Maximum gap near the Fermi level and maximum atomic spin moment of point defects in crystals that contain oxygen

mBJ calculations in VASP gave the maximum gap near the Fermi level and maximum atomic spin moment listed here for 6 point defects in crystals that contain oxygen. Before these calculations, the structures were relaxed using r2SCAN.

```
crystal	crystal structure	defect	max. gap near the Fermi level (eV)	max. spin moment of an atom (μB)
Na3ClO	Pm-3m	Se-doped, cell of 40 atoms	4.7	0.118
YAsO4	I4_1/a	Ca-doped, cell of 24 atoms	5.7	0.132
SiO2	rutile	6.25% Na	5.5	0.518
Sr2NiMoO6	I4/m	16.7% N	0.3	1.137
BaTiO3	Amm2	Ti-on-Ba antisite, cell of 30 atoms	2.5	1.369
Al2O3	R-3c	Mn-doped, cell of 40 atoms	2.0	3.550
```

The largest maximum gap near the Fermi level belongs to Ca-doped YAsO4 (5.7 eV), the smallest to Sr2NiMoO6 with 16.7% N (0.3 eV). The maximum atomic spin moment mostly falls as the maximum gap near the Fermi level rises: a larger maximum gap near the Fermi level tends to come with a smaller maximum atomic spin moment. Ca-doped YAsO4 goes against this: its maximum gap near the Fermi level is larger than that of Se-doped Na3ClO (5.7 eV against 4.7 eV), yet its maximum atomic spin moment is larger (0.132 μB against 0.118 μB).